Crystals that contain selenium and their computed band gap, mean nearest-neighbour distance and density

The values of band gap, mean nearest-neighbour distance and density below were calculated, not measured. They cover 15 crystals that contain selenium and were obtained with PBEsol in VASP.

| crystal | band gap (eV) | mean nearest-neighbour distance (Å) | density (g/cm³) |
|---|---|---|---|
| CuAg2AsSe4 (Ama2) | 0.0 | 2.4158 | 5.988 |
| FeHSe2 (Cmcm) | 0.0 | 2.0484 | 5.593 |
| ZnCu2GeSe4 (I-4) | 0.0 | 2.3894 | 5.618 |
| HgCdSe2 (R3m) | 0.0 | 2.6456 | 6.829 |
| V2SeS (C2/m) | 0.0 | 2.3571 | 6.303 |
| Rh3Se8 (R-3) | 0.0 | 2.4553 | 7.453 |
| GaInCd4Ag2Se8 (Amm2) | 0.2 | 2.5530 | 5.697 |
| ZrSeO (P4/nmm) | 0.4 | 2.4172 | 7.046 |
| ZnCd4Te3Se2 (Imm2) | 0.5 | 2.6780 | 5.751 |
| Zn2TeSe (Pmn2_1) | 0.8 | 2.4867 | 5.583 |
| Cd3SeS2 (P31m) | 0.8 | 2.5409 | 5.131 |
| Mg3Zn6Cd3Se8S4 (Cm) | 1.1 | 2.4146 | 4.586 |
| MgZn3CdSe5 (Imm2) | 1.2 | 2.4809 | 4.986 |
| Mg3ZnSe2S2 (P3m1) | 2.0 | 2.4506 | 3.200 |
| Mg5Se4S (I-4m2) | 2.6 | 2.5361 | 3.071 |

The density and the band gap tend to move in opposite directions. The tendency does not hold for ZrSeO and FeHSe2. ZrSeO has a higher density (7.046 g/cm³ vs. 5.593 g/cm³). Its band gap is nonetheless larger (0.4 eV vs. 0.0 eV). For the 4 crystals that contain magnesium, the mean band gap is 1.7 eV. For the rest it is 0.2 eV.